Listed below are 8 films that contain rhodium together with their density of states near the Fermi level and mean nearest-neighbour distance. These values were obtained from PBEsol calculations in SIESTA 5.4.2.

<table>
<tr><th>crystal</th><th>crystal structure</th><th>film</th><th>DOS within 0.2 eV of the Fermi level (states/eV per atom)</th><th>mean nearest-neighbour distance (Å)</th></tr>
<tr><td>PtRh(11-20)</td><td>R-3m</td><td>6.8 Å</td><td>1.91</td><td>2.6142</td></tr>
<tr><td>Cu2Rh(001)</td><td>I4/mmm</td><td>10.9 Å</td><td>1.07</td><td>2.5328</td></tr>
<tr><td>BaRh2As2(101)</td><td>I4/mmm</td><td>11.5 Å</td><td>0.52</td><td>2.5853</td></tr>
<tr><td>RhRu2(111)</td><td>–</td><td>13 Å, Rh at the surface</td><td>1.16</td><td>2.6308</td></tr>
<tr><td>RhRu5(100)</td><td>C2/m</td><td>13.1 Å</td><td>1.25</td><td>2.6053</td></tr>
<tr><td>RhPb(10-10)</td><td>P6/mmm</td><td>6.5 Å</td><td>0.84</td><td>2.7378</td></tr>
<tr><td>Al2NiRh(110)</td><td>P4/mmm</td><td>4.2 Å</td><td>0.54</td><td>2.4873</td></tr>
<tr><td>La2CdRh2(100)</td><td>P4/mbm</td><td>3.8 Å</td><td>0.72</td><td>2.6323</td></tr>
</table>

The mean nearest-neighbour distance ranges from 2.4873 Å for Al2NiRh(110) to 2.7378 Å for RhPb(10-10). From these data, no systematic connection between density of states near the Fermi level and mean nearest-neighbour distance can be identified.